Computed formation energy and mean nearest-neighbour distance for a set of crystals that contain phosphorus

This table gives calculated formation energy and mean nearest-neighbour distance for 12 crystals that contain phosphorus. The method is SevenNet-l3i5+D3(BJ), and the program is SevenNet. No calculation enters the mean atomic mass, which is fixed by the formula of each crystal.

```
crystal           formation energy (eV/atom)  mean nearest-neighbour distance (Å)  mean atomic mass (u)
P2O5 (Fdd2)                           −1.976                                1.513                    20
NbPO5 (P4/nmm)                        −2.423                                1.609                    29
AlInPO5 (P1)                          −2.260                                1.687                    32
AlIn3P2O10 (P1)                       −2.058                                1.707                    37
AuAsP2O7 (C2)                         −1.500                                1.649                    41
TaPO5 (P4/nmm)                        −2.593                                1.621                    42
Al4SbAs2P (Amm2)                      −0.338                                2.441                    51
Mg2PI (R3m)                           −0.740                                2.519                    52
Ga5As3P2 (R3m)                        −0.347                                2.390                    64
SbAsP2 (P1)                            0.031                                2.426                    65
Ga4SbAs2P (Amm2)                      −0.253                                2.425                    73
In7As3P3N (Imm2)                      −0.100                                2.507                    81
```

The mean atomic mass and the mean nearest-neighbour distance tend to rise together: a higher mean atomic mass usually comes with a larger mean nearest-neighbour distance. The tendency does not hold for Ga4SbAs2P and Mg2PI. The mean atomic mass of Ga4SbAs2P is higher (73 u against 52 u), but its mean nearest-neighbour distance is smaller (2.425 Å against 2.519 Å).

Another exception: TaPO5 has a higher mean atomic mass than AlInPO5 (42 u against 32 u), yet its mean nearest-neighbour distance is smaller, 1.621 Å compared with 1.687 Å. Mg2PI has the largest mean nearest-neighbour distance in the table, 2.519 Å, and P2O5 has the smallest, at 1.513 Å.